Films with (110) faces that contain silicon: calculated minimum direct gap, ionisation energy and surface energy relative to the bulk and H2

This table summarises the minimum direct gap, ionisation energy and surface energy relative to the bulk and H2 of 6 films with (110) faces that contain silicon. Each value comes from a PBEsol calculation run in VASP.

```
crystal     crystal structure              film  minimum direct gap (eV)  ionisation energy (eV)  surface energy against bulk and H2 (J/m²)
SiSn(110)         zinc blende  12.7 Å, H-capped                     0.92                   4.450                                       0.32
SiGe3(110)               C2/m   3.8 Å, H-capped                     2.64                   5.451                                       0.31
Si3Ge(110)             Pmn2_1  10.4 Å, H-capped                     1.50                   4.909                                       0.28
SiGe(110)         zinc blende   3.9 Å, H-capped                     2.09                   4.959                                       0.23
Si(110)               diamond   7.7 Å, H-capped                     1.09                   4.726                                       0.18
SiC(110)          zinc blende  20.0 Å, H-capped                     1.47                   5.047                                      -0.02
```

The minimum direct gap ranges from 0.92 eV for SiSn(110) to 2.64 eV for SiGe3(110). The minimum direct gap and the ionisation energy broadly move together: crystals with a larger minimum direct gap mostly show a higher ionisation energy. Compare Si3Ge(110) with SiC(110): the former has the larger minimum direct gap, at 1.50 eV against 1.47 eV, but its ionisation energy of 4.909 eV is lower than the 5.047 eV of SiC(110). Averaged over the 3 crystals that contain germanium, the minimum direct gap is 2.08 eV. The remaining crystals average 1.16 eV.